**Computed effective electron mass and Young's modulus of crystals with the spinel structure**

We calculated effective electron mass and Young's modulus for 15 crystals with the spinel structure. The method was PBEsol. The program was VASP. The results are listed below.

```json
[
  {"crystal": "Li2CdCl4", "electron mass (mₑ)": 0.40, "Young's modulus (GPa)": 28.54},
  {"crystal": "CaY2Se4", "electron mass (mₑ)": 0.47, "Young's modulus (GPa)": 26.21},
  {"crystal": "ZnAl2S4", "electron mass (mₑ)": 0.41, "Young's modulus (GPa)": 121.44},
  {"crystal": "MgSc2S4", "electron mass (mₑ)": 0.51, "Young's modulus (GPa)": 66.73},
  {"crystal": "ZnIn2O4", "electron mass (mₑ)": 0.18, "Young's modulus (GPa)": 158.73},
  {"crystal": "Lu2ZnS4", "electron mass (mₑ)": 0.21, "Young's modulus (GPa)": 86.03},
  {"crystal": "Ag2WO4", "electron mass (mₑ)": 0.58, "Young's modulus (GPa)": 19.35},
  {"crystal": "Mg2SiO4", "electron mass (mₑ)": 0.39, "Young's modulus (GPa)": 293.98},
  {"crystal": "MgGa2O4", "electron mass (mₑ)": 0.28, "Young's modulus (GPa)": 203.43},
  {"crystal": "La2CdS4", "electron mass (mₑ)": 0.24, "Young's modulus (GPa)": 48.67},
  {"crystal": "Sc2ZnO4", "electron mass (mₑ)": 0.43, "Young's modulus (GPa)": 197.09},
  {"crystal": "Sc2ZnS4", "electron mass (mₑ)": 0.24, "Young's modulus (GPa)": 88.88},
  {"crystal": "MgCr2O4", "electron mass (mₑ)": 1.00, "Young's modulus (GPa)": 192.35},
  {"crystal": "In2CdS4", "electron mass (mₑ)": 0.11, "Young's modulus (GPa)": 62.34},
  {"crystal": "Mg2SnO4", "electron mass (mₑ)": 0.26, "Young's modulus (GPa)": 174.53}
]
```

The effective electron mass ranges from 0.11 mₑ for In2CdS4 to 1.00 mₑ for MgCr2O4. The effective electron masses and the Young's moduli in this table are not clearly related.